I calculated the band gap and lattice parameter c of 6 crystals of space group R-3 that contain hydrogen with PBE, using Quantum ESPRESSO 7.5, and put the results in the table below.

<table>
<tr><th>crystal</th><th>band gap (eV)</th><th>c (Å)</th></tr>
<tr><td>TaNbH2O6</td><td>2.13</td><td>14.40</td></tr>
<tr><td>NaBiH6</td><td>0.00</td><td>14.93</td></tr>
<tr><td>MoPbH2O6</td><td>0.90</td><td>14.72</td></tr>
<tr><td>ZrMoH2O6</td><td>1.51</td><td>14.57</td></tr>
<tr><td>NbBiH2O6</td><td>0.84</td><td>14.88</td></tr>
<tr><td>MoSnH2O6</td><td>1.66</td><td>14.32</td></tr>
</table>

Of all the entries, NaBiH6 comes out with the largest lattice parameter c (14.93 Å), while the smallest lattice parameter c belongs to MoSnH2O6 (14.32 Å). As a rough trend, the entries with a larger lattice parameter c have a smaller band gap. It doesn't hold for every pair. For TaNbH2O6 I get a lattice parameter c of 14.40 Å and a band gap of 2.13 eV, for MoSnH2O6 a lattice parameter c of 14.32 Å and a band gap of 1.66 eV, so TaNbH2O6 has the larger lattice parameter c but its band gap is larger.